## Minimum direct gaps for a set of crystals of space group R-3m that contain sulfur

For 14 crystals of space group R-3m that contain sulfur, minimum direct gaps were calculated with WC using FLEUR MaX-R8.1. The results are given below. The crystal structures were relaxed with PBEsol beforehand. The mean atomic mass follows directly from the composition and is not a calculation result.

| crystal | minimum direct gap (eV) | mean atomic mass (u) |
|---|---|---|
| LiScS2 | 2.367 | 29 |
| LiYS2 | 2.805 | 40 |
| KInS2 | 2.119 | 55 |
| Sr2SO | 2.702 | 56 |
| Ba2SO | 1.984 | 81 |
| Sr2TeS | 2.140 | 84 |
| AgBiS2 | 1.105 | 95 |
| CdPb3S4 | 0.501 | 108 |
| Ba2TeS | 1.754 | 109 |
| CaPb3Se2S2 | 0.602 | 110 |
| SrPb3Se2S2 | 0.682 | 116 |
| BaPb3Se2S2 | 0.758 | 123 |
| Pb5Se2S3 | 0.170 | 129 |
| Pb2TeS | 0.413 | 144 |

The largest minimum direct gap in the table belongs to LiYS2 (2.805 eV), the smallest to Pb5Se2S3 (0.170 eV). Where the mean atomic mass is higher, the minimum direct gap is usually smaller. Compared with CdPb3S4, BaPb3Se2S2 has a higher mean atomic mass (123 u against 108 u) but a larger minimum direct gap (0.758 eV against 0.501 eV), contrary to the tendency. Separating the 6 crystals that contain lead from the others gives mean minimum direct gaps of 0.521 eV and 2.122 eV, respectively. Replacing one element by the next member of its group raises the minimum direct gap at each step: CaPb3Se2S2 0.602 eV, SrPb3Se2S2 0.682 eV, BaPb3Se2S2 0.758 eV.